The table below lists the elastic constant C44 and shear modulus of 11 crystals of space group P3m1. I calculated all values with PBEsol in the unnamed code.

| crystal | C44 (GPa) | shear modulus (GPa) |
|---|---|---|
| MoSi2C3 | 96.13 | 125.32 |
| Y3ScAl4In4N12 | 94.85 | 97.13 |
| Al3CoAg | 73.18 | 73.25 |
| GaAl3As4 | 31.59 | 39.09 |
| AlGa2Sb2As | 29.56 | 33.65 |
| In3AsPN | 24.72 | 26.52 |
| GaInSb2 | 19.46 | 23.30 |
| MgZn3Se4 | 18.37 | 23.20 |
| ZnCd3Te4 | 12.72 | 15.16 |
| Cd6Te3Se2S | 11.93 | 13.84 |
| Mg2AsI | 4.81 | 8.81 |

No crystal in the table has a shear modulus above that of MoSi2C3 (125.32 GPa) or below that of Mg2AsI (8.81 GPa). I can sort the table by shear modulus or by elastic constant C44 and get the same sequence of crystals either way.